**Films with (001) faces: work function, mean nearest-neighbour distance and surface energy**

For 8 films with (001) faces, this entry gives work function, mean nearest-neighbour distance and surface energy as obtained from LDA calculations in SIESTA.

| crystal | crystal structure | film | work function (eV) | mean nearest-neighbour distance (Å) | surface energy (J/m²) |
|---|---|---|---|---|---|
| NiSb2(001) | Pnnm | 7.8 Å | 4.74 | 2.44 | 1.265 |
| NiSi(001) | Pnma | 8.4 Å | 4.53 | 2.25 | 2.473 |
| Al2Ni(001) | Immm | 12.0 Å | 4.08 | 2.51 | 1.824 |
| TiWO4(001) | P-42_1m | 11.6 Å | 4.05 | 1.91 | 1.984 |
| MoB(001) | Cmcm | 9.2 Å | 4.45 | 2.03 | 4.115 |
| CuAuSn(001) | I4/mmm | 19.2 Å | 4.69 | 2.67 | 1.036 |
| Fe4Co(001) | I4/mmm | 14.1 Å | 3.86 | 2.37 | 3.649 |
| BaSi(001) | Cmcm | 10.2 Å | 2.25 | 2.86 | 0.785 |

MoB(001) shows the highest surface energy in the table (4.115 J/m²), while BaSi(001) shows the lowest (0.785 J/m²). Crystals with a higher surface energy tend to have a smaller mean nearest-neighbour distance. Fe4Co(001) runs against this tendency: its surface energy of 3.649 J/m² is higher than that of TiWO4(001) (1.984 J/m²), yet its mean nearest-neighbour distance, 2.37 Å, is larger than the 1.91 Å of TiWO4(001).